The following 10 crystals that contain tantalum are shown with shear modulus, volume per atom and bulk modulus. The calculations used HSE06 and were run in the unnamed code. The mean atomic mass comes from the chemical formula, not from the calculations.

| crystal | structure | shear modulus (GPa) | mean atomic mass (u) | volume per atom (Å³) | bulk modulus (GPa) |
|---|---|---|---|---|---|
| TaNb5 | F-43m | 52.72 | 108 | 18.44 | 191.6 |
| TaNb3B4 | Pm-3m | 162.50 | 63 | 12.04 | 256.5 |
| TaVB4 | Pmma | 243.50 | 46 | 8.41 | 315.6 |
| Ta3Ir | Pm-3n | 145.21 | 184 | 16.91 | 265.0 |
| TaV2 | cubic Laves | 10.51 | 94 | 14.75 | 220.0 |
| Sc2TaNbO8 | P2 | 78.12 | 41 | 11.59 | 189.7 |
| TaNb | R-3m | 65.25 | 137 | 18.41 | 200.1 |
| Ta6CN2 | P-31m | 147.80 | 125 | 13.36 | 303.4 |
| HfTa2SiC4 | P3m1 | 68.10 | 77 | 13.47 | 195.4 |
| TaN | WC type | 276.47 | 97 | 10.67 | 373.5 |

In general, the larger the volume per atom, the lower the shear modulus. Compare Ta3Ir and HfTa2SiC4. The volume per atom is larger for Ta3Ir (16.91 Å³) than for HfTa2SiC4 (13.47 Å³). The shear modulus is higher for Ta3Ir (145.21 GPa) than for HfTa2SiC4 (68.10 GPa).